This table covers 9 films that contain silicon. Its columns show the band gap and ionisation energy. Each value is the result of a calculation with HSE06, done in VASP 6.6.1. The structures themselves were not relaxed here. That was done before, with PBE.

```json
[
  {"crystal": "SiGe3Sn2(010)", "crystal structure": "Cm", "film": "8.5 Å, H-capped", "band gap (eV)": 1.633, "ionisation energy (eV)": 5.002},
  {"crystal": "HfSiO4(110)", "crystal structure": "F-43m", "film": "11.7 Å", "band gap (eV)": 1.891, "ionisation energy (eV)": 6.372},
  {"crystal": "Si2PbC3(100)", "crystal structure": "Imm2", "film": "6.5 Å", "band gap (eV)": 1.025, "ionisation energy (eV)": 5.531},
  {"crystal": "SiCO4(110)", "crystal structure": "C222_1", "film": "9.0 Å", "band gap (eV)": 6.673, "ionisation energy (eV)": 10.415},
  {"crystal": "SiC(110)", "crystal structure": "zinc blende", "film": "6.2 Å, H-capped", "band gap (eV)": 3.448, "ionisation energy (eV)": 5.806},
  {"crystal": "Si3Ge(010)", "crystal structure": "P2_1/m", "film": "7.8 Å, H-capped", "band gap (eV)": 2.364, "ionisation energy (eV)": 5.270},
  {"crystal": "SiO2(110)", "crystal structure": "C222_1", "film": "13.2 Å", "band gap (eV)": 3.185, "ionisation energy (eV)": 7.597},
  {"crystal": "Si4GeSn(010)", "crystal structure": "Imm2", "film": "4.0 Å, H-capped", "band gap (eV)": 2.312, "ionisation energy (eV)": 5.245},
  {"crystal": "Si3N4(0001)", "crystal structure": "P6_3/m", "film": "5.9 Å", "band gap (eV)": 3.571, "ionisation energy (eV)": 6.998}
]
```

The band gap ranges from 1.025 eV for Si2PbC3(100) up to 6.673 eV for SiCO4(110). Sort the crystals by ionisation energy, and the band gap mostly climbs along with it.

Not every crystal fits. HfSiO4(110) has a higher ionisation energy than Si3Ge(010), 6.372 eV against 5.270 eV. Yet its band gap is smaller, 1.891 eV against 2.364 eV. The 3 crystals that contain oxygen have a mean band gap of 3.916 eV. The others average 2.392 eV.